# Crystals that contain zirconium: transverse speed of sound and bulk modulus

For 9 crystals that contain zirconium, the transverse speed of sound and bulk modulus were calculated with PET-OMAD-S in UPET, and the results are collected in the table.

| crystal | transverse speed of sound (km/s) | bulk modulus (GPa) |
|---|---|---|
| ZrNbN2 (P-3m1) | 4.0 | 266.38 |
| Zr2TaNbN4 (Cm) | 3.9 | 266.01 |
| ZrHfTi2MoN5 (Cm) | 3.7 | 260.33 |
| ZrHfN2 (I4_1/amd) | 3.7 | 254.86 |
| ZrTiSiGe (Pm) | 3.7 | 132.80 |
| ZrHf2MoN4 (P-6m2) | 3.4 | 255.50 |
| ZrTaSi (Fmmm) | 3.1 | 152.82 |
| ZrVPd2Si4 (Pmmm) | 2.5 | 161.44 |
| ZrPtGe2 (Pmn2_1) | 1.4 | 122.16 |

Among these crystals, the transverse speed of sound is highest for ZrNbN2 and lowest for ZrPtGe2, at 4.0 km/s and 1.4 km/s respectively. On the whole, the bulk modulus and the transverse speed of sound rise together: where the bulk modulus is higher, the transverse speed of sound is mostly higher too. The trend does not hold everywhere. Compared with ZrTiSiGe, ZrHf2MoN4 has a higher bulk modulus (255.50 GPa against 132.80 GPa), but its transverse speed of sound is lower (3.4 km/s against 3.7 km/s).